Notes on crystals of space group Pm that contain arsenic: band gaps

We consider 6 crystals of space group Pm that contain arsenic. Their band gaps were computed in SIESTA 5.4.2 at the PBE level and are listed below. The structures used here come from an earlier relaxation with r2SCAN. The mean atomic mass depends only on the formula. It is therefore not an outcome of the calculations.

```
crystal        mean atomic mass (u)  band gap (eV)
Zr2As3S12N                       45            0.8
Zr2As3PS12                       46            1.1
Zr2SbAs3S12                      51            0.9
Zr2BiAs3S12                      56            0.7
Al2GaInSb2As2                    79            0.0
SiGeSn4As8                       84            0.0
```

Crystals with a higher mean atomic mass tend to have a smaller band gap. The rule is not strict. Zr2As3PS12 is an exception. Its mean atomic mass is higher than that of Zr2As3S12N (46 u against 45 u). Yet its band gap, 1.1 eV, is larger than that of Zr2As3S12N, 0.8 eV.